We calculated the density and mean nearest-neighbour distance of 9 crystals that contain nitrogen with PBE+D4, using CP2K, and the results are given below. Unlike the other columns, the mean atomic mass was fixed by the formula alone.

| crystal | structure | density (g/cm³) | mean nearest-neighbour distance (Å) | mean atomic mass (u) |
|---|---|---|---|---|
| Ba6Bi2PN | P-3m1 | 5.53 | 3.02 | 128.69 |
| Ca3SbN | Pm-3m | 3.73 | 2.62 | 51.20 |
| LaSbBr2N2 | Pmm2 | 5.05 | 2.46 | 74.75 |
| Au4N3F3 | C2 | 10.04 | 2.05 | 88.69 |
| Al3AsN2 | Imm2 | 3.83 | 1.99 | 30.65 |
| AlGa6InN8 | P-42m | 5.87 | 1.95 | 42.01 |
| GaBPN | P-6m2 | 3.58 | 1.85 | 31.38 |
| B3PN2 | Amm2 | 2.32 | 1.56 | 15.24 |
| LiNO3 | R-3c | 2.32 | 1.45 | 13.79 |

Of all entries, the mean nearest-neighbour distance was largest for Ba6Bi2PN (3.02 Å) and smallest for LiNO3 (1.45 Å). Where the mean nearest-neighbour distance was larger, the mean atomic mass was usually higher too. A counterexample was Ca3SbN compared with Au4N3F3. Its mean nearest-neighbour distance of 2.62 Å exceeded the 2.05 Å of Au4N3F3, but its mean atomic mass of 51.20 u was lower than the 88.69 u of Au4N3F3.